**Calculated densities of states near the Fermi level of crystals that contain germanium**

Calculations with WC, carried out in FLEUR MaX-R8.1, provide the densities of states near the Fermi level of the 11 crystals that contain germanium listed below. Structural relaxation was carried out in advance with PBEsol, not with the method used for the values reported here. It should be kept in mind that the mean atomic mass follows from the composition and was not calculated.

| crystal | structure | DOS within 0.2 eV of the Fermi level (states/eV per atom) | mean atomic mass (u) |
|---|---|---|---|
| Fe3Ge | Cu3Au type | 0.757 | 60 |
| PdGe | P2_13 | 0.320 | 90 |
| Ti3Co3SiGe2 | P-6 | 0.772 | 55 |
| Co5Si3Ge2 | C2/m | 0.556 | 52 |
| GeSn | zinc blende | 0.048 | 96 |
| SiGe2Pb | R3m | 0.141 | 95 |
| ScWSiGe | Pmc2_1 | 0.637 | 82 |
| PdPtSiGe | Pmc2_1 | 0.257 | 101 |
| Co2NiPtGe4 | Pm | 0.325 | 83 |
| NiGe | Pnma | 0.305 | 66 |
| Ta3GeN | Cmcm | 0.440 | 126 |

The highest density of states near the Fermi level in the table belongs to Ti3Co3SiGe2 (0.772 states/eV per atom). The lowest belongs to GeSn (0.048 states/eV per atom). The data indicate that density of states near the Fermi level and mean atomic mass tend to move in opposite directions. A higher density of states near the Fermi level is mostly accompanied by a lower mean atomic mass. The tendency is not followed by Ta3GeN and SiGe2Pb. Here Ta3GeN has the higher density of states near the Fermi level, 0.440 states/eV per atom compared with 0.141 states/eV per atom, while its mean atomic mass of 126 u is higher than the value of 95 u for SiGe2Pb.